Calculated mean nearest-neighbour distance, bulk modulus and shear modulus of crystals with the rock-salt structure

The table lists the mean nearest-neighbour distance, bulk modulus and shear modulus of 8 crystals with the rock-salt structure, calculated with HSE06 in the unnamed plane-wave code.

```
crystal  mean nearest-neighbour distance (Å)  bulk modulus (GPa)  shear modulus (GPa)
BaS                                     3.20                44.1                 25.9
LaS                                     2.93                87.6                 42.6
YS                                      2.75               101.3                 44.1
ZnS                                     2.54                95.5                 52.7
CeS                                     2.79                99.2                 54.0
TaAs                                    2.61               174.4                 61.0
TaN                                     2.19               367.5                131.7
HfN                                     2.26               287.0                172.2
```

- Of the crystals in the table, BaS has the largest mean nearest-neighbour distance, 3.20 Å, and TaN the smallest mean nearest-neighbour distance, 2.19 Å.
- In most cases, where the mean nearest-neighbour distance is larger, the shear modulus is lower.
- CeS and YS go against this tendency: CeS has the larger mean nearest-neighbour distance of the two (2.79 Å against 2.75 Å), yet its shear modulus, 54.0 GPa, is higher than that of YS, 44.1 GPa.